# Crystals that contain mercury, calculated density, formation energy and volume per atom

This table holds calculated density, formation energy and volume per atom for 10 crystals that contain mercury. The method was SG4, and the program was VASP. The column of mean atomic mass needs no calculation. The formula fixes it.

| crystal | structure | mean atomic mass (u) | density (g/cm³) | formation energy (eV/atom) | volume per atom (Å³) |
|---|---|---|---|---|---|
| GaHgSbSe | R3m | 117.76 | 6.841 | -0.1730 | 28.6 |
| ZnHg3Te4 | P-43m | 147.19 | 7.459 | -0.1698 | 32.8 |
| CdCu4HgSn2Te8 | Amm2 | 114.09 | 6.443 | -0.1170 | 29.4 |
| Hg3PbTe4 | P-43m | 164.92 | 7.295 | -0.0632 | 37.5 |
| CuAgHgSnSe4 | I-4 | 100.83 | 6.524 | -0.2168 | 25.7 |
| GaAgHg2Te4 | I-42m | 136.15 | 7.048 | -0.1533 | 32.1 |
| Cu2HgSnSe4 | I-42m | 95.28 | 6.557 | -0.2410 | 24.1 |
| MgHg3Te4 | P-43m | 142.06 | 6.892 | -0.2632 | 34.2 |
| GaHgSbTe | R3m | 129.92 | 6.907 | -0.0916 | 31.2 |
| Ag2HgSnSe4 | I-42m | 106.37 | 6.452 | -0.1883 | 27.4 |

A higher mean atomic mass usually goes with a larger volume per atom in this table. The trend fails for GaHgSbSe against CdCu4HgSn2Te8. Mean atomic mass: 117.76 u and 114.09 u. Volume per atom: 28.6 Å³ and 29.4 Å³. The volume per atom of GaHgSbSe is smaller despite the higher mean atomic mass.